## Calculated volume per atom, band gap, density of states near the Fermi level and density of crystals that contain selenium

The table that follows gathers 9 crystals that contain selenium together with their volume per atom, band gap, density of states near the Fermi level and density. The values are not measured but calculated, with AM05 as implemented in SIESTA. Band gaps calculated with AM05 are usually smaller than measured ones.

```
crystal             volume per atom (Å³)  band gap (eV)  DOS within 0.2 eV of the Fermi level (states/eV per atom)  density (g/cm³)
ZnPbSe2 (R-3m)                    23.591           0.00                                                        0.0            7.576
Ga2SeO2 (I4/mmm)                  13.481           0.00                                                        0.2            6.169
TaBiSe4 (Cmmm)                    28.173           0.00                                                        0.2            6.934
BaTiSe3 (P4mm)                    25.653           0.00                                                        0.2            5.465
Li4Tl2SeC (R-3m)                  18.979           0.00                                                        0.3            5.769
Cu3AsSe4 (I-42m)                  21.634           0.00                                                        0.4            5.579
Na6SeC (R-3m)                     26.903           0.00                                                        0.5            1.766
K6SeC (R-3m)                      41.611           0.00                                                        0.7            1.624
Sr2FeMoSe6 (Fm-3m)                23.978           0.00                                                        0.9            5.546
```

I find that density and density of states near the Fermi level tend to move in opposite directions: where the density is higher, the density of states near the Fermi level is usually lower. Consider Li4Tl2SeC and BaTiSe3. The density is 5.769 g/cm³ for Li4Tl2SeC and 5.465 g/cm³ for BaTiSe3, so Li4Tl2SeC has the higher density. Its density of states near the Fermi level, however, is higher: 0.3 states/eV per atom, as against 0.2 states/eV per atom.

With a density of 5.465 g/cm³, BaTiSe3 is very close to Sr2FeMoSe6 at 5.546 g/cm³. The density of states near the Fermi level, on the other hand, is 0.2 states/eV per atom for BaTiSe3 and 0.9 states/eV per atom for Sr2FeMoSe6. Among the crystals that contain carbon, of which there are 3, the density averages 3.053 g/cm³, while among the rest it averages 6.212 g/cm³.